## Change in volume per atom and density of states near the Fermi level in a set of point defects in crystals that contain ruthenium

This table covers change in volume per atom and density of states near the Fermi level for 10 point defects in crystals that contain ruthenium. The numbers come from calculations. They were run in the unnamed code with PBEsol.

| crystal | crystal structure | defect | change in volume (%) | DOS within 0.4 eV of the Fermi level (states/eV per atom) |
|---|---|---|---|---|
| Co6Ru | C2/m | 4.17% Al | 0.8 | 1.425 |
| CoNi4Ru3 | P2/m | Pt-doped, cell of 32 atoms | 1.5 | 1.423 |
| NbRu3 | Cu3Au type | Ta-doped, cell of 32 atoms | 0.0 | 1.090 |
| Ru7Mo | Cmm2 | W-doped, cell of 32 atoms | 0.1 | 0.806 |
| TiVRuC | P-3m1 | Se-doped, cell of 32 atoms | 3.7 | 0.712 |
| TaAlCoRu | P4mm | Ni-doped, cell of 32 atoms | -0.6 | 0.662 |
| CaRuO3 | P6_322 | Y-doped, cell of 30 atoms | -0.8 | 0.572 |
| BaRu2O6 | P-31m | Mn-doped, cell of 27 atoms | -1.1 | 0.413 |
| BaRu2As2 | I4/mmm | Sb-doped, cell of 25 atoms | 1.5 | 0.413 |
| RuSi | CsCl type | Ag-doped, cell of 32 atoms | 1.5 | 0.277 |

There is no clear trend between the density of states near the Fermi level and the change in volume per atom. High and low values are mixed. The top value of the change in volume per atom belongs to Se-doped TiVRuC: 3.7 %. The bottom value belongs to Mn-doped BaRu2O6: -1.1 %.